We look at 8 films that contain potassium. Their ionisation energy, electron affinity, band gap and surface energy were calculated with LDA. The code was GPAW.

| crystal | crystal structure | film | ionisation energy (eV) | electron affinity (eV) | band gap (eV) | surface energy (J/m²) |
|---|---|---|---|---|---|---|
| RbKCl2(110) | P4/mmm | 12.5 Å | 6.26 | 1.437 | 4.83 | 0.16 |
| K2ICl(11-20) | R-3m | 4.5 Å | 5.77 | 1.865 | 3.91 | 0.25 |
| K2BrCl(10-10) | R-3m | 7.6 Å | 5.19 | 2.622 | 2.57 | 0.41 |
| KNO3(010) | Pnma | 7.9 Å | 6.36 | 3.960 | 2.39 | 0.36 |
| KNaH2(110) | P4/mmm | 15.4 Å | 3.81 | 1.444 | 2.36 | 0.16 |
| K2Se(111) | antifluorite | 8.6 Å | 3.61 | 1.572 | 2.04 | 0.22 |
| K2Se3(110) | Cmc2_1 | 12.0 Å | 4.42 | 3.545 | 0.87 | 0.30 |
| K3P(0001) | P6_3/mmc | 19.4 Å | 2.29 | 2.010 | 0.28 | 0.26 |

Sort the crystals by electron affinity. The surface energy then mostly rises along the list. So a larger electron affinity tends to go with a higher surface energy. Compare KNO3(010) with K2BrCl(10-10). KNO3(010) has the larger electron affinity: 3.960 eV against 2.622 eV. Its surface energy is lower, though: 0.36 J/m² against 0.41 J/m².